Computed volume per atom and estimated Vickers hardness of selected crystals that contain arsenic

For 8 crystals that contain arsenic, the table reports the volume per atom and estimated Vickers hardness, computed at the PBEsol level in VASP.

| crystal | volume per atom (Å³) | estimated Vickers hardness (GPa) |
|---|---|---|
| GaIn2SbAs2 (I-4m2) | 28.294 | 3.92 |
| In5As4P (Imm2) | 27.659 | 4.15 |
| Ga4Sb3As (P-43m) | 27.048 | 4.95 |
| Al2GaSb2As (Cm) | 26.978 | 4.92 |
| Ga3SbAs2 (I-4m2) | 24.588 | 5.53 |
| Al6SbAs4P (C222) | 23.440 | 5.75 |
| Al2GaAs2N (I-4m2) | 17.624 | 7.32 |
| Ga2InAsN2 (P3m1) | 16.241 | 6.91 |

Within the table, the volume per atom is largest for GaIn2SbAs2, at 28.294 Å³, and smallest for Ga2InAsN2, at 16.241 Å³. In general, a larger volume per atom is accompanied by a lower estimated Vickers hardness, with some exceptions. The tendency does not hold for Ga4Sb3As and Al2GaSb2As. Although the volume per atom of Ga4Sb3As is larger (27.048 Å³ compared with 26.978 Å³), its estimated Vickers hardness, 4.95 GPa, is higher than that of Al2GaSb2As, 4.92 GPa. The mean volume per atom is 26.070 Å³ for the 5 crystals that contain antimony and 20.508 Å³ for the rest of the table.